### Band gaps across crystals that contain sulfur

Here we give the band gaps for 16 crystals that contain sulfur. These are calculated values, obtained with B3LYP in the unnamed plane-wave code. Before these calculations, all structures were relaxed with a different method, PBEsol. The mean atomic mass column needs no calculation, since it is fixed by the formula of each crystal.

```json
[
  {"crystal": "NbAsS4", "structure": "I-4", "mean atomic mass (u)": 49.3, "band gap (eV)": 1.0},
  {"crystal": "ZnHg4S5", "structure": "I-4m2", "mean atomic mass (u)": 102.8, "band gap (eV)": 1.0},
  {"crystal": "HgPb3Te3S", "structure": "Pmm2", "mean atomic mass (u)": 154.6, "band gap (eV)": 1.1},
  {"crystal": "Cd3HgTe3S", "structure": "Pmm2", "mean atomic mass (u)": 119.1, "band gap (eV)": 1.2},
  {"crystal": "NbSbS4", "structure": "I-4", "mean atomic mass (u)": 57.2, "band gap (eV)": 1.3},
  {"crystal": "Zn3HgTe3S", "structure": "Pmm2", "mean atomic mass (u)": 101.4, "band gap (eV)": 1.7},
  {"crystal": "Zn3PbS4", "structure": "P3m1", "mean atomic mass (u)": 66.4, "band gap (eV)": 1.9},
  {"crystal": "NbInS4", "structure": "I-4", "mean atomic mass (u)": 56.0, "band gap (eV)": 2.1},
  {"crystal": "Zn3HgS4", "structure": "P3m1", "mean atomic mass (u)": 65.6, "band gap (eV)": 2.3},
  {"crystal": "Mg3HgTe3S", "structure": "Pmm2", "mean atomic mass (u)": 86.0, "band gap (eV)": 2.3},
  {"crystal": "Zn3CdS4", "structure": "P3m1", "mean atomic mass (u)": 54.6, "band gap (eV)": 3.1},
  {"crystal": "Ag2SO4", "structure": "Fddd", "mean atomic mass (u)": 44.5, "band gap (eV)": 3.2},
  {"crystal": "ZnS", "structure": "zinc blende", "mean atomic mass (u)": 48.7, "band gap (eV)": 3.8},
  {"crystal": "ZnS", "structure": "R3m", "mean atomic mass (u)": 48.7, "band gap (eV)": 3.8},
  {"crystal": "ZnS", "structure": "P6_3mc", "mean atomic mass (u)": 48.7, "band gap (eV)": 3.8},
  {"crystal": "Li2SO4", "structure": "Fddd", "mean atomic mass (u)": 15.7, "band gap (eV)": 8.5}
]
```

Averaged over the 6 crystals that contain mercury, the band gap is 1.6 eV. For the remaining crystals the mean is 3.2 eV. In this set, a higher mean atomic mass generally comes with a smaller band gap, although the relation is not strict. Compare Mg3HgTe3S and NbAsS4. The mean atomic mass of Mg3HgTe3S (86.0 u) is higher than that of NbAsS4 (49.3 u), but the band gap of Mg3HgTe3S (2.3 eV) is larger than that of NbAsS4 (1.0 eV).